The minimum direct gaps of 12 crystals of four elements are tabulated below. I obtained them from calculations with PBEsol, carried out in VASP 6.6.1. All structures used here had already been relaxed with PBE. Mean atomic mass is fixed by the formula, so it is not a result of these calculations.

```
crystal             minimum direct gap (eV)  mean atomic mass (u)
Sr2HfSnO6 (P4/m)                        3.7                    57
Ba2ZnTeO6 (Fm-3m)                       0.5                    56
Zn2Pb2Te3Se (R3m)                       1.2                   126
Mg4Cu4AsP3 (P-43m)                      0.5                    43
ScNbPb2O6 (Pmm2)                        2.3                    65
Sr2MgMoO6 (Fm-3m)                       2.1                    39
La2ScAlO6 (R-3)                         4.3                    45
Mg2ZnCdTe4 (Cm)                         1.2                    92
ScAlBi2O6 (R3)                          3.0                    59
Li2WSnO6 (R3)                           2.8                    41
K2NbBiO6 (Fm-3m)                        0.2                    48
Hf2SiSnO8 (I-4m2)                       3.3                    53
```

Comparing minimum direct gap with mean atomic mass across these crystals gives no recognisable trend.

Calculations of this kind cannot tell me whether every crystal here can be made, and some are known only on paper.